**Results for crystals of space group R3m: density and volume per atom**

The table below lists the density and volume per atom I have calculated so far for 9 crystals of space group R3m, using PET-MAD-S 1.6 in UPET. Mean atomic masses follow from the formulas alone. They are not output of the calculations.

```
crystal	density (g/cm³)	volume per atom (Å³)	mean atomic mass (u)
MgAlGaO4	4.3	10.283	26.43
B5Sb2N3	5.2	10.891	33.96
CdSiN2	5.8	12.127	42.13
InBAsN	6.0	14.839	53.64
Hf2Si3Ge3C2	6.4	17.789	68.31
Mg2BeCd4Se7	4.8	26.405	75.72
Ga3In2SbAs4	5.4	26.256	86.03
Cs2SnI3Br3	4.5	41.126	111.66
Pt3Pb2TeS	11.5	23.867	165.61
```

I find the largest volume per atom for Cs2SnI3Br3, at 41.126 Å³, and the smallest volume per atom for MgAlGaO4, at 10.283 Å³. I see a general tendency for a larger volume per atom to go with a higher mean atomic mass. The trend fails for Mg2BeCd4Se7 and Pt3Pb2TeS. Mg2BeCd4Se7 leads in volume per atom, 26.405 Å³ to 23.867 Å³, and yet its mean atomic mass of 75.72 u is lower than the 165.61 u of Pt3Pb2TeS. For the 3 entries that contain nitrogen, I get a mean volume per atom of 12.619 Å³. The other crystals give a mean of 24.288 Å³.